Values of density, formation energy, band gap and volume per atom obtained for crystals that contain calcium

The following table contains the density, formation energy, band gap and volume per atom of 10 crystals that contain calcium. These values were obtained by calculation with PBEsol, run in VASP.

| crystal | structure | density (g/cm³) | formation energy (eV/atom) | band gap (eV) | volume per atom (Å³) |
|---|---|---|---|---|---|
| CaYbMg4 | P-6m2 | 3.1 | -0.103 | 0.00 | 27.438 |
| Ba3CaSi8 | Cmmm | 4.0 | -0.363 | 0.00 | 23.524 |
| CaGa2CdPd | P4/nmm | 6.6 | -0.536 | 0.00 | 20.138 |
| CsKCa2Sb2 | Pmmm | 3.1 | -0.557 | 0.00 | 44.156 |
| CaLaSn6 | P4/mmm | 7.1 | -0.560 | 0.00 | 26.116 |
| CaNi4O8 | R-3m | 4.4 | -1.219 | 0.00 | 11.713 |
| Ca2ReWO6 | Fm-3m | 7.5 | -2.216 | 0.00 | 12.108 |
| Ca2TiPbO6 | I4/m | 5.7 | -2.475 | 1.63 | 12.461 |
| Sr3CaHf2Sn2O12 | P-4 | 6.9 | -2.925 | 4.11 | 13.172 |
| BaCaTa2O6 | I-42m | 8.1 | -2.930 | 0.00 | 13.097 |

With almost the same formation energy (-0.557 eV/atom against -0.560 eV/atom), CsKCa2Sb2 and CaLaSn6 still differed markedly in density (3.1 g/cm³ against 7.1 g/cm³). On the whole, where the formation energy was higher, the density was lower. One exception was CaLaSn6, whose formation energy of -0.560 eV/atom was higher than the -2.475 eV/atom of Ca2TiPbO6, while its density, 7.1 g/cm³, was higher than that of Ca2TiPbO6, 5.7 g/cm³. A further exception was CaGa2CdPd: its formation energy of -0.536 eV/atom was higher than that of CaNi4O8 (-1.219 eV/atom), yet its density (6.6 g/cm³) was higher than the 4.4 g/cm³ found for CaNi4O8.

It is known that PBEsol tends to give band gaps below the measured values.